Each of the 11 crystals of space group Cm in the table has been treated with SevenNet-0+D3(BJ) in SevenNet, and the minimum optical phonon frequency, shear modulus and formation energy given there are the results of these calculations.

| crystal | min. optical phonon at Γ (cm⁻¹) | shear modulus (GPa) | formation energy (eV/atom) |
|---|---|---|---|
| Bi2Sb4Te7Se2 | 29.10 | 13 | −0.219 |
| Bi3SbTe4Se2 | 28.83 | 13 | −0.279 |
| In3Se2S | 28.65 | 13 | −0.532 |
| PtSn2SeS5 | 49.90 | 18 | −0.490 |
| In2Cd3GeO8 | 42.10 | 24 | −1.413 |
| Al4SbAs3 | 65.39 | 27 | −0.340 |
| La2SiGeO7 | 55.19 | 30 | −2.976 |
| MgZrTa2O8 | 76.51 | 32 | −2.925 |
| Y2SiGeO7 | 86.18 | 48 | −3.007 |
| Sc2TiSiO7 | 126.25 | 54 | −3.308 |
| Si4SN4O | 117.36 | 75 | −1.391 |

A higher minimum optical phonon frequency generally goes along with a higher shear modulus in this table. The tendency is not without exceptions. Thus PtSn2SeS5 has a higher minimum optical phonon frequency than In2Cd3GeO8 (49.90 cm⁻¹ against 42.10 cm⁻¹), yet its shear modulus is lower: 18 GPa compared with 24 GPa. The 4 crystals that contain silicon have a mean minimum optical phonon frequency of 96.25 cm⁻¹, compared with 45.78 cm⁻¹ for the rest.